# Table of crystals of space group Fmm2 that contain carbon with bulk modulus and lattice parameter c

The table lists the bulk modulus and lattice parameter c of 11 crystals of space group Fmm2 that contain carbon. All values were calculated with MACE-MPA-0 in MACE.

```
crystal     bulk modulus (GPa)  c (Å)
Ta2V2CN3                292.89  10.00
Ta2W2CN3                342.60  10.03
Ti2W2C3N                330.99  10.15
Ta2V2C3N                291.29  10.16
Nb4CN3                  359.52  10.32
Si2GeSn2C3              138.86  10.41
Nb4C3N                  315.67  10.52
TaNb7C8                 330.34  10.60
Si2GePb2C3              110.17  10.88
Si2Ge3Sn2C               59.90  11.40
Si2Ge3Pb2C               51.07  12.21
```

Nb4CN3 has the highest bulk modulus, with 359.52 GPa. Si2Ge3Pb2C has the lowest, with 51.07 GPa. Compare the lattice parameter c with the bulk modulus. Where the lattice parameter c is larger, the bulk modulus tends to be lower. Compare Nb4CN3 with Ta2V2CN3. Nb4CN3 has a lattice parameter c of 10.32 Å, Ta2V2CN3 one of 10.00 Å. Still, Nb4CN3 has a higher bulk modulus, with 359.52 GPa against 292.89 GPa. TaNb7C8 and Ta2V2C3N are another exception. TaNb7C8 has the larger lattice parameter c, with 10.60 Å against 10.16 Å. Yet its bulk modulus of 330.34 GPa is higher than that of Ta2V2C3N, which is 291.29 GPa.